**Calculated volume per atom and formation energy for crystals that contain lanthanum**

Below are the volume per atom and formation energy of 10 crystals that contain lanthanum. We calculated them with PBE, using the unnamed code. One column is different: the mean atomic mass is taken from the formula, not from the calculations.

| crystal | structure | volume per atom (Å³) | mean atomic mass (u) | formation energy (eV/atom) |
|---|---|---|---|---|
| LaTaP2I2 | R-3m | 25.997 | 105.93 | -0.2869 |
| La2Ga5In5Ni | I-4m2 | 23.832 | 96.86 | -0.2893 |
| LaInBi | I4_1md | 33.325 | 154.24 | -0.4827 |
| LaMgGa | P-62m | 25.733 | 77.65 | -0.4879 |
| La2BeSb2Se | P-6m2 | 36.464 | 101.55 | -0.6620 |
| Cs3La3Si2Br4 | Cc | 41.994 | 99.27 | -1.1155 |
| La2AlBiO6 | P4/mmm | 14.449 | 60.98 | -2.3013 |
| Ba2LaSbO6 | Fm-3m | 16.650 | 63.13 | -2.5772 |
| LaTa2CuO7 | I-4m2 | 13.644 | 61.49 | -2.6199 |
| La2Lu2Y2O9 | P3m1 | 14.467 | 63.30 | -3.4014 |

Cs3La3Si2Br4 has the largest volume per atom in the table, at 41.994 Å³. LaTa2CuO7 has the smallest volume per atom, at 13.644 Å³. Here mean atomic mass and volume per atom mostly rise together. A higher mean atomic mass usually comes with a larger volume per atom. LaTaP2I2 is an exception. Its mean atomic mass is higher than that of Cs3La3Si2Br4 (105.93 u against 99.27 u). Yet its volume per atom is smaller: 25.997 Å³ against 41.994 Å³.

PBE tends to overestimate volumes slightly. This makes the densities slightly too low.